Table: transverse speed of sound and elastic constant C11 of crystals of space group P3m1

Each row of the table is one of 18 crystals of space group P3m1. The columns hold transverse speed of sound and elastic constant C11, and these were computed in UPET with PET-OMat-S.

| crystal | transverse speed of sound (km/s) | C11 (GPa) |
|---|---|---|
| Ga2InSb3 | 2.027 | 72.04 |
| Zn6TeSe5 | 2.201 | 87.72 |
| TaW2CN2 | 3.562 | 627.65 |
| MgCd2Se2S | 2.416 | 108.50 |
| In3Bi2P | 1.593 | 57.95 |
| Ta3VN2 | 2.528 | 367.22 |
| Zn3CdSeS3 | 2.451 | 94.73 |
| VMoP2 | 4.568 | 282.37 |
| ScAl5N6 | 5.347 | 329.34 |
| Si5Ge6Pb | 2.812 | 112.75 |
| Mg2Zn2SeS3 | 2.619 | 91.29 |
| CoPdRuSi6 | 2.730 | 195.30 |
| AlGa2As3 | 2.939 | 121.15 |
| Hg3TeS2 | 1.305 | 61.57 |
| Al3GaIn2N6 | 4.125 | 276.18 |
| Sc3Ga5N8 | 3.738 | 257.84 |
| Mg2HgAs2 | 1.546 | 81.83 |
| Al3As2P | 3.604 | 134.88 |

- For most crystals here, the elastic constant C11 and the transverse speed of sound change in the same direction. A higher elastic constant C11 usually comes with a higher transverse speed of sound.
- The tendency does not hold everywhere. Take Ta3VN2 and Al3As2P. The elastic constant C11 of Ta3VN2 is 367.22 GPa and that of Al3As2P is 134.88 GPa, so Ta3VN2 has the higher elastic constant C11. Even so, the transverse speed of sound of Ta3VN2 is lower than that of Al3As2P, 2.528 km/s compared with 3.604 km/s.
- TaW2CN2 and VMoP2 also go against the tendency. With 627.65 GPa, the elastic constant C11 of TaW2CN2 is higher than the 282.37 GPa of VMoP2. Its transverse speed of sound, however, is lower, at 3.562 km/s compared with 4.568 km/s.
- Of the crystals in the table, 4 contain aluminium. These have a mean transverse speed of sound of 4.004 km/s. The other crystals have a mean of 2.578 km/s.
- Of all the crystals here, ScAl5N6 has the highest transverse speed of sound, with 5.347 km/s. The lowest transverse speed of sound is found for Hg3TeS2, with 1.305 km/s.